# Mean nearest-neighbour distance, maximum zone-centre phonon frequency without LO shift, density of states near the Fermi level and minimum optical phonon frequency of crystals of three elements

The mean nearest-neighbour distance, maximum zone-centre phonon frequency without LO shift, density of states near the Fermi level and minimum optical phonon frequency of 8 crystals of three elements were calculated with PBEsol in Quantum ESPRESSO and are listed below.

```
crystal   structure  mean nearest-neighbour distance (Å)  max. phonon at Γ, no LO shift (cm⁻¹)  DOS within 0.2 eV of the Fermi level (states/eV per atom)  min. optical phonon at Γ (cm⁻¹)
RuGeO4         Cmmm                                 1.92                                781.23                                                      0.516                            144.6
HfTiN2       P4/mmm                                 2.18                                578.46                                                      0.392                            207.6
YAl2Si2       P-3m1                                 2.58                                382.37                                                      0.324                            151.0
Al4Ni3Cu       Cmmm                                 2.49                                371.16                                                      0.319                            132.5
TiAl2Mo      I4/mmm                                 2.72                                348.47                                                      0.591                            198.1
TiAlAg2        P4mm                                 2.78                                304.73                                                      0.617                             94.1
NiPt2Os      P4/mmm                                 2.67                                217.66                                                      1.268                            115.1
SrCd2Ge2     I4/mmm                                 2.80                                212.68                                                      0.407                             43.5
```

The largest mean nearest-neighbour distance belongs to SrCd2Ge2, at 2.80 Å. The smallest belongs to RuGeO4, at 1.92 Å. Crystals with a larger mean nearest-neighbour distance mostly have a lower maximum zone-centre phonon frequency without LO shift. This does not hold for YAl2Si2 and Al4Ni3Cu. The mean nearest-neighbour distance of YAl2Si2, 2.58 Å, exceeds the 2.49 Å of Al4Ni3Cu, but the maximum zone-centre phonon frequency without LO shift of YAl2Si2 is higher: 382.37 cm⁻¹ against 371.16 cm⁻¹.